Point defects in crystals that contain yttrium: maximum atomic spin moment and gap between filled and empty levels

All values in the following table come from LDA calculations in CP2K and give the maximum atomic spin moment and gap between filled and empty levels of 8 point defects in crystals that contain yttrium. The crystal structures used here had been relaxed beforehand with r2SCAN.

```
crystal    crystal structure                      defect  max. spin moment of an atom (μB)  gap between filled and empty levels (eV)
YAl3O6                    R3                    8.33% Ge                              0.53                                     0.100
YAlO3                   Pnma                     4.17% P                              0.68                                     0.427
LaYAl2O6                 R32  Pb-doped, cell of 40 atoms                              0.48                                     0.271
LaYP2O8                I-4m2                      25% Ge                              0.14                                     0.000
YScInN3                 I4mm  Si-doped, cell of 30 atoms                              0.52                                     0.000
YScAlInN4                 Cm   C-doped, cell of 32 atoms                              0.47                                     0.037
YCuO2                   R-3m   P-doped, cell of 52 atoms                              0.58                                     0.000
YGaO3                 P6_3cm  Cd-doped, cell of 30 atoms                              0.19                                     0.158
```

Averaged over the 4 crystals that contain aluminium, the gap between filled and empty levels is 0.209 eV, compared with 0.040 eV for the rest. No clear trend links the gap between filled and empty levels to the maximum atomic spin moment in the data shown here.